Computed layer spacing and mean nearest-neighbour distance of sheets that contain gallium

The following 12 sheets that contain gallium were calculated with PET-MAD-S 1.6+D3(BJ) in UPET. The table gives their layer spacing and mean nearest-neighbour distance.

| crystal | form | layer spacing (Å) | mean nearest-neighbour distance (Å) |
|---|---|---|---|
| GaInO2 | 4 layers | 6.468 | 2.019 |
| GaTlS2 | 4 layers | 7.881 | 2.471 |
| Ga3Se2S | 2 layers | 7.914 | 2.405 |
| AlGa2In3Se3S3 | 3 layers | 8.080 | 2.480 |
| Ga2TeSe | 3 layers | 8.191 | 2.499 |
| GaInSe2 | parallel, Se over Ga | 8.206 | 2.558 |
| GaInTeSe | 3 layers | 8.418 | 2.633 |
| GaTe | 3 layers | 8.458 | 2.545 |
| GaInTe2 | parallel, Te over Ga | 8.693 | 2.685 |
| GaIn3Te4 | 3 layers | 8.713 | 2.729 |
| GaSbSe2S | parallel, Se over Se | 9.137 | 2.621 |
| GaTlGe2Te2 | 2 layers | 11.985 | 2.595 |

The layer spacing mostly increases along with the mean nearest-neighbour distance, with some exceptions. Compare GaInTe2 and GaTlGe2Te2: the mean nearest-neighbour distance is 2.685 Å for GaInTe2 and 2.595 Å for GaTlGe2Te2, so GaInTe2 has the larger mean nearest-neighbour distance. Its layer spacing is nevertheless smaller, at 8.693 Å against 11.985 Å. Across the table, GaIn3Te4 is at the top end of the mean nearest-neighbour distance range with 2.729 Å, and GaInO2 is at the bottom end with 2.019 Å.